## Crystals that contain gallium compared by mean nearest-neighbour distance and maximum zone-centre phonon frequency without LO shift

I calculated the mean nearest-neighbour distance and maximum zone-centre phonon frequency without LO shift for 14 crystals that contain gallium with GFN1-xTB, using tblite, and put the results in the table below.

```
crystal             mean nearest-neighbour distance (Å)  max. phonon at Γ, no LO shift (cm⁻¹)
GaIn3P4 (R3m)                                     2.517                                   362
Ga3InAs4 (Amm2)                                   2.486                                   235
GaAs (NiAs type)                                  2.708                                   144
Al2Ga3InAs6 (P31m)                                2.437                                   353
Al3Ga5As4P4 (Cm)                                  2.417                                   398
Ga5AsP4 (Imm2)                                    2.444                                   338
Ga6SbAs5 (P3m1)                                   2.512                                   246
Ga2In2SbP3 (P3m1)                                 2.520                                   361
AlGa2InAs4 (P-4m2)                                2.469                                   329
Al2Ga4SbP5 (Pm)                                   2.416                                   417
Ga5As4P (I-4)                                     2.472                                   302
Ga2In2SbN3 (P3m1)                                 2.165                                   464
Al5GaP6 (P31m)                                    2.404                                   382
Ga2In3BN6 (P3m1)                                  1.965                                   972
```

The mean nearest-neighbour distance and the maximum zone-centre phonon frequency without LO shift tend to move in opposite directions here. Where the mean nearest-neighbour distance is larger, the maximum zone-centre phonon frequency without LO shift is usually lower. GaIn3P4 and AlGa2InAs4 go against it. The mean nearest-neighbour distance of GaIn3P4 is larger than that of AlGa2InAs4 (2.517 Å and 2.469 Å), but the maximum zone-centre phonon frequency without LO shift of GaIn3P4 is higher: 362 cm⁻¹ compared with 329 cm⁻¹. The largest mean nearest-neighbour distance here belongs to GaAs, at 2.708 Å. The smallest mean nearest-neighbour distance belongs to Ga2In3BN6, at 1.965 Å.